### Computed formation energy, volume per atom and density of crystals that contain selenium

We run PET-OMAD-S calculations in UPET 0.3.1 on 9 crystals that contain selenium and collect their formation energy, volume per atom and density in the table below. We work out the mean atomic mass from the formula, so it isn't a result of the calculations.

```
crystal     structure  mean atomic mass (u)  formation energy (eV/atom)  volume per atom (Å³)  density (g/cm³)
Mg5Te3Se2       I-4m2                    66                       -0.97                 30.31            3.629
MgZn3Se2S2         Cm                    55                       -0.86                 21.58            4.256
Zn5Se2S3        I-4m2                    58                       -0.76                 20.43            4.723
Sc2GeSe4        I-4m2                    68                       -1.22                 22.71            4.997
Zn2SeS           R-3m                    60                       -0.48                 17.05            5.886
CdSnSeS           R3m                    86                       -0.48                 22.97            6.185
Sn8TeSe7         C2/m                   102                       -0.42                 26.88            6.293
Pb3TeSe2         Immm                   151                       -0.47                 30.12            8.334
Pb8TeSe7         C2/m                   146                       -0.51                 29.05            8.354
```

If we compare any two crystals, the one with the higher mean atomic mass most often has the larger volume per atom as well. Compare Sn8TeSe7 with Mg5Te3Se2. With 102 u against 66 u, Sn8TeSe7 has the higher mean atomic mass, yet its volume per atom of 26.88 Å³ comes out smaller than the 30.31 Å³ we find for Mg5Te3Se2.